Computed band gaps across crystals of space group I-4m2 that contain phosphorus

This table gathers calculated values of band gaps for 6 crystals of space group I-4m2 that contain phosphorus. The calculations used PBE and were run in Quantum ESPRESSO. All structures had been relaxed with PBEsol before these calculations. Mean atomic masses are taken from the chemical formulas rather than from the calculations. Calculations with PBE typically underestimate band gaps compared with measurement.

```json
[
  {"crystal": "In5SbAs2P2", "mean atomic mass (u)": 90.8, "band gap (eV)": 0.00},
  {"crystal": "In5As2P3", "mean atomic mass (u)": 81.7, "band gap (eV)": 0.22},
  {"crystal": "Ga5SbAs2P2", "mean atomic mass (u)": 68.2, "band gap (eV)": 0.50},
  {"crystal": "Al5SbAs2P2", "mean atomic mass (u)": 46.8, "band gap (eV)": 0.96},
  {"crystal": "AlIn2P3", "mean atomic mass (u)": 58.3, "band gap (eV)": 1.33},
  {"crystal": "LaYP2O8", "mean atomic mass (u)": 34.8, "band gap (eV)": 5.64}
]
```

As a general tendency, the mean atomic mass is lower in crystals whose band gap is larger. Compare AlIn2P3 and Al5SbAs2P2: the band gap is larger for AlIn2P3 (1.33 eV against 0.96 eV), while the mean atomic mass of AlIn2P3 is higher (58.3 u against 46.8 u). At the two ends of the band gap range sit LaYP2O8, with 5.64 eV, and In5SbAs2P2, with 0.00 eV.